Sheets that contain iodine: mean nearest-neighbour distance and minimum direct gap

For 9 sheets that contain iodine, the table lists mean nearest-neighbour distance and minimum direct gap as calculated at the r2SCAN level in VASP.

| crystal | mean nearest-neighbour distance (Å) | minimum direct gap (eV) |
|---|---|---|
| Cu2IBr | 2.508 | 2.04 |
| NbS2I2 | 2.488 | 1.82 |
| PbIBr | 3.116 | 3.45 |
| GeI2 | 3.015 | 2.78 |
| Ag2IBr | 2.783 | 2.13 |
| NbIBrO | 2.296 | 1.18 |
| MgI2 | 2.932 | 4.71 |
| Tl2Pt4Bi3I3 | 2.761 | 1.41 |
| SnIBr | 3.068 | 2.95 |

I see a general tendency for minimum direct gap and mean nearest-neighbour distance to increase together. MgI2 goes against this. Its minimum direct gap is larger than that of SnIBr (4.71 eV against 2.95 eV), yet its mean nearest-neighbour distance is smaller (2.932 Å against 3.068 Å).